This page collects calculated band gap and effective electron mass for 6 crystals of space group P6_3/mmc. The calculations were carried out in the unnamed code at the r2SCAN level.

```
crystal  band gap (eV)  electron mass (mₑ)
NaLiSe2            0.8                0.37
ScInS2             0.7                0.41
Zr2SN2             0.9                0.43
SrHfO3             4.3                0.59
SrZrO3             3.9                0.66
SrTiO3             2.2                0.69
```

A tendency can be seen for the band gap to be larger in crystals whose effective electron mass is larger. This does not hold for every pair. SrTiO3 has a larger effective electron mass than SrHfO3 (0.69 mₑ against 0.59 mₑ), but a smaller band gap (2.2 eV against 4.3 eV).

The effective electron mass decreases at every step down the group in the series SrTiO3 0.69 mₑ, SrZrO3 0.66 mₑ, SrHfO3 0.59 mₑ. For SrTiO3, an effective electron mass of 0.69 mₑ is calculated, which is the largest in the table. The smallest effective electron mass is that of NaLiSe2, 0.37 mₑ. Among the listed crystals, 3 contain oxygen. Their mean effective electron mass is 0.65 mₑ, against 0.40 mₑ for the others.